# Computed mean nearest-neighbour distance and formation energy of crystals of two elements

The table lists the mean nearest-neighbour distance and formation energy of 11 crystals of two elements, which we calculate with PET-MAD-S 1.6 in UPET.

```
crystal   structure  mean nearest-neighbour distance (Å)  formation energy (eV/atom)
HfTi2          C2/m                                2.952                        0.12
TiNb           Pmm2                                2.668                        0.09
GeSn           P3m1                                2.642                        0.09
AlRu7         Fm-3m                                2.679                        0.05
BiSb      rock salt                                3.172                        0.05
AgPt3    Cu3Au type                                2.809                        0.01
SiGe2            Pm                                2.401                        0.00
InP3           R-3m                                2.322                       -0.13
Al3Cu2        P-3m1                                2.456                       -0.19
Sc2C          Fd-3m                                2.279                       -0.62
Al3Pt2        P-3m1                                2.509                       -1.07
```

The table shows a tendency for the formation energy to increase with the mean nearest-neighbour distance. AgPt3 departs from this tendency. Its mean nearest-neighbour distance is larger than that of GeSn (2.809 Å against 2.642 Å), but its formation energy is lower (0.01 eV/atom against 0.09 eV/atom). The 3 crystals that contain aluminium have a mean formation energy of -0.40 eV/atom, and the others have one of -0.05 eV/atom. HfTi2 gives the highest formation energy, 0.12 eV/atom. At the other end, Al3Pt2 gives -1.07 eV/atom.